Films with (11-20) faces: calculated minimum direct gap and ionisation energy

Listed below are the minimum direct gap and ionisation energy of 15 films with (11-20) faces. All values were calculated at the PBEsol level, with the unnamed plane-wave code used throughout.

| crystal | crystal structure | film | minimum direct gap (eV) | ionisation energy (eV) |
|---|---|---|---|---|
| AlGa3InP5(11-20) | R3m | 7.8 Å | 1.546 | 5.445 |
| ScGaO3(11-20) | R3c | 5.2 Å | 2.949 | 6.591 |
| Ga2AsP(11-20) | P3m1 | 3.9 Å | 1.825 | 5.665 |
| CuScO2(11-20) | R-3m | 9.6 Å | 2.292 | 4.310 |
| Al2GaIn2P5(11-20) | R3m | 4.0 Å | 2.075 | 5.709 |
| Ga3As2P(11-20) | P3m1 | 5.9 Å | 0.566 | 5.136 |
| Li2BrCl(11-20) | P3m1 | 16.0 Å | 5.161 | 7.170 |
| SrCdSnH2(11-20) | P3m1 | 11.9 Å | 0.659 | 4.266 |
| In3AsP2(11-20) | P3m1 | 4.2 Å | 1.756 | 5.297 |
| GaAlP2(11-20) | R3m | 5.8 Å | 0.425 | 5.577 |
| ScZn2Te3H(11-20) | P-6m2 | 3.9 Å | 0.715 | 5.577 |
| Zn2CdSe2S(11-20) | P3m1 | 4.0 Å | 2.275 | 5.855 |
| GaInSbAs(11-20) | P3m1 | 10.7 Å | 0.768 | 4.821 |
| TaSiC2(11-20) | P3m1 | 6.4 Å | 0.251 | 4.230 |
| LiSbO3(11-20) | R-3 | 10.4 Å | 2.219 | 7.303 |

The extremes of the minimum direct gap are given by Li2BrCl(11-20) with 5.161 eV at the upper end and by TaSiC2(11-20) with 0.251 eV at the lower end. Where the ionisation energy is higher, the minimum direct gap is mostly larger too.

Not every pair fits. For GaAlP2(11-20) the ionisation energy is 5.577 eV and the minimum direct gap is 0.425 eV. For CuScO2(11-20) they are 4.310 eV and 2.292 eV. The minimum direct gap of GaAlP2(11-20) is smaller, although its ionisation energy is higher. A pair with closely matching ionisation energies is formed by CuScO2(11-20) (4.310 eV) and TaSiC2(11-20) (4.230 eV). Their minimum direct gaps are nevertheless clearly apart, at 2.292 eV and 0.251 eV.